### A table of ionisation energy and surface energy for films with (110) faces

I calculated the ionisation energy and surface energy of 13 films with (110) faces with PBEsol, using VASP, and the values are collected below.

```
crystal          crystal structure    film  ionisation energy (eV)  surface energy (J/m²)
InSb(110)              zinc blende   6.9 Å                    4.60                    0.5
GaCuTe2(110)                 I-42d   8.5 Å                    4.75                    0.4
GaInTl2Se4(110)               P2/m  10.2 Å                    4.87                    0.3
MgS(110)                 rock salt  14.6 Å                    5.08                    1.0
ZnO(110)                 rock salt  15.1 Å                    5.17                    1.6
InP(110)               zinc blende  10.4 Å                    5.18                    0.7
ZnSe(110)              zinc blende  13.9 Å                    5.65                    0.4
AlInP2(110)                  I-42d   4.0 Å                    5.74                    0.7
LiI(110)                 rock salt   8.4 Å                    5.85                    0.2
Ca2Ge3O8(110)                 C2/m  10.3 Å                    6.43                    1.0
Na3BrCl2(110)               I4/mmm   8.6 Å                    6.52                    0.2
MgV2O6(110)                   C2/m  13.0 Å                    7.49                    0.6
HfSnO4(110)                 I4_1md   9.6 Å                    7.88                    1.4
```

Across these crystals, the ionisation energy shows no clear dependence on the surface energy. The mean surface energy is 1.1 J/m² for the 4 crystals that contain oxygen and 0.5 J/m² for the remaining ones.